## Surface energy and mean nearest-neighbour distance for a set of films with (11-20) faces that contain nickel

This table lists the surface energy and mean nearest-neighbour distance of 11 films with (11-20) faces that contain nickel, which I calculated with MACE-MPA-0 in MACE 0.3.16.

```
crystal,crystal structure,film,surface energy (J/m²),mean nearest-neighbour distance (Å)
In3NiAg(11-20),P3m1,9.3 Å,0.56,2.7051
Y2Ni2BiSb(11-20),R3m,8.9 Å,1.09,2.7019
InNiAg(11-20),P3m1,8.9 Å,0.76,2.6797
Ni2SbTe2(11-20),P6_3/mmc,7.8 Å,0.75,2.4985
Al3NiPt(11-20),P3m1,8.3 Å,1.40,2.4720
Ni2Ge(11-20),P6_3/mmc,4.0 Å,1.29,2.4698
LaNi2Si(11-20),R-3m,6.0 Å,1.30,2.4511
FeNi(11-20),WC type,8.6 Å,2.56,2.4461
CoNiRu(11-20),P3m1,6.5 Å,2.43,2.4416
NiCu(11-20),R-3m,6.2 Å,2.05,2.4274
Ni(11-20),hcp,6.1 Å,2.97,2.3379
```

On the whole, a larger mean nearest-neighbour distance goes with a lower surface energy in this table. Y2Ni2BiSb(11-20) has a larger mean nearest-neighbour distance than Ni2SbTe2(11-20) (2.7019 Å against 2.4985 Å), yet its surface energy is higher (1.09 J/m² against 0.75 J/m²). With mean nearest-neighbour distance values of 2.4511 Å and 2.4461 Å, LaNi2Si(11-20) and FeNi(11-20) are almost alike in this respect. Their surface energy values, 1.30 J/m² and 2.56 J/m², are not. Of all the crystals here, In3NiAg(11-20) has the largest mean nearest-neighbour distance (2.7051 Å) and Ni(11-20) the smallest mean nearest-neighbour distance (2.3379 Å).